**Density and volume per atom of crystals that contain hafnium from calculation**

This table gives the density and volume per atom of 17 crystals that contain hafnium. Every value was computed with PET-OMat-S using UPET.

| crystal | density (g/cm³) | volume per atom (Å³) |
|---|---|---|
| HfTa2 (cubic Laves) | 15.0 | 19.9 |
| HfTa4C5 (R-3m) | 14.0 | 11.5 |
| Hf6BiSb (P-6m2) | 13.1 | 22.3 |
| Hf2NiRu (Heusler) | 12.9 | 16.6 |
| Zr2Hf2NbC3N2 (Imm2) | 9.5 | 12.2 |
| HfCo3P2 (P6/mmm) | 9.4 | 12.3 |
| Hf2Ti3N5 (C2/m) | 9.0 | 10.6 |
| HfMoAs4 (Cm) | 8.6 | 18.5 |
| Zr2HfC3 (P-3m1) | 8.5 | 12.9 |
| HfFeO3 (R-3) | 7.7 | 12.1 |
| ZrHf2V2O10 (R3m) | 7.6 | 10.3 |
| Zr3HfO8 (Cmmm) | 7.2 | 11.1 |
| SrEuZrHfO6 (F-43m) | 7.0 | 14.3 |
| BaSrHfTiO6 (F-43m) | 6.7 | 13.6 |
| Hf3V3Al6C10 (P-3m1) | 6.6 | 11.1 |
| HfV3Si8 (Amm2) | 5.5 | 13.9 |
| HfMoO5 (I4mm) | 4.3 | 19.4 |

Values of volume per atom range from 10.3 Å³ for ZrHf2V2O10 up to 22.3 Å³ for Hf6BiSb. Sorted by volume per atom, the crystals fall in no recognizable order of density. Dividing mean atomic mass by volume per atom gives density. The factor 1.6605 converts u per Å³ into g/cm³.